I ran PBEsol+D3 calculations in Quantum ESPRESSO for 7 crystals with the hcp structure, and the table gives the volume per atom and density that came out of them.

```
crystal  volume per atom (Å³)  density (g/cm³)
Co                      10.24              9.6
V                       12.99              6.5
Rh                      13.38             12.8
Ir                      13.91             22.9
Ag                      16.26             11.0
Ge                      17.99              6.7
In                      24.96              7.6
```

- There is no clear tendency linking the densities and the volumes per atom of these crystals.
- Throughout, density means mean atomic mass over volume per atom. For masses in u and volumes in Å³, a factor of 1.6605 yields g/cm³.
- The volume per atom ranges from 10.24 Å³ for Co to 24.96 Å³ for In.